Gap between filled and empty levels and maximum atomic spin moment of sulfur-doped crystals from calculation

For 15 sulfur-doped crystals, the gap between filled and empty levels and maximum atomic spin moment listed here were calculated with PBEsol, using VASP 6.6.1.

```json
[
  {"crystal": "Si2N2O", "crystal structure": "Cmc2_1", "defect": "S-doped, cell of 30 atoms", "gap between filled and empty levels (eV)": 0.9, "max. spin moment of an atom (μB)": 0.24},
  {"crystal": "NiO", "crystal structure": "R-3m", "defect": "S-doped, cell of 28 atoms", "gap between filled and empty levels (eV)": 0.4, "max. spin moment of an atom (μB)": 1.26},
  {"crystal": "LaBr3", "crystal structure": "P6_3/m", "defect": "S-doped, cell of 24 atoms", "gap between filled and empty levels (eV)": 0.4, "max. spin moment of an atom (μB)": 0.42},
  {"crystal": "K2BrCl", "crystal structure": "R-3m", "defect": "S-doped, cell of 28 atoms", "gap between filled and empty levels (eV)": 0.3, "max. spin moment of an atom (μB)": 0.49},
  {"crystal": "YClO", "crystal structure": "P4/nmm", "defect": "S-doped, −1.5% biaxial strain in the (001) plane, cell of 24 atoms", "gap between filled and empty levels (eV)": 0.2, "max. spin moment of an atom (μB)": 0.42},
  {"crystal": "Mg3MoN4", "crystal structure": "Pmn2_1", "defect": "S-doped, cell of 32 atoms", "gap between filled and empty levels (eV)": 0.2, "max. spin moment of an atom (μB)": 0.57},
  {"crystal": "Cs2PdBr4", "crystal structure": "P4/mmm", "defect": "S-doped, cell of 28 atoms", "gap between filled and empty levels (eV)": 0.1, "max. spin moment of an atom (μB)": 0.43},
  {"crystal": "Mg4AsCl5", "crystal structure": "P-62m", "defect": "S-doped, cell of 30 atoms", "gap between filled and empty levels (eV)": 0.1, "max. spin moment of an atom (μB)": 0.21},
  {"crystal": "Cs6Cl4O", "crystal structure": "R-3c", "defect": "S-doped, cell of 44 atoms", "gap between filled and empty levels (eV)": 0.0, "max. spin moment of an atom (μB)": 0.17},
  {"crystal": "Cs2LiInCl4", "crystal structure": "P4mm", "defect": "S-doped, cell of 32 atoms", "gap between filled and empty levels (eV)": 0.0, "max. spin moment of an atom (μB)": 0.46},
  {"crystal": "LiCrPBr", "crystal structure": "P3m1", "defect": "S-doped, cell of 36 atoms", "gap between filled and empty levels (eV)": 0.0, "max. spin moment of an atom (μB)": 2.90},
  {"crystal": "TiSi2Ge3N8", "crystal structure": "Pm", "defect": "S-doped, cell of 42 atoms", "gap between filled and empty levels (eV)": 0.0, "max. spin moment of an atom (μB)": 0.38},
  {"crystal": "Rb2IBr", "crystal structure": "P4/mmm", "defect": "S-doped, cell of 32 atoms", "gap between filled and empty levels (eV)": 0.0, "max. spin moment of an atom (μB)": 0.48},
  {"crystal": "Cs4ZnCl6", "crystal structure": "Im-3m", "defect": "S-doped, cell of 33 atoms", "gap between filled and empty levels (eV)": 0.0, "max. spin moment of an atom (μB)": 0.47},
  {"crystal": "Li5AgCl6", "crystal structure": "P-3m1", "defect": "S-doped, cell of 48 atoms", "gap between filled and empty levels (eV)": 0.0, "max. spin moment of an atom (μB)": 0.35}
]
```

At the top of the range in maximum atomic spin moment stands S-doped LiCrPBr with 2.90 μB, while S-doped Cs6Cl4O, with 0.17 μB, sits at the bottom. No clear connection between the maximum atomic spin moment and the gap between filled and empty levels appears in these data. On average, the maximum atomic spin moment is 1.24 μB for the 3 crystals that contain lithium, against 0.46 μB for the rest.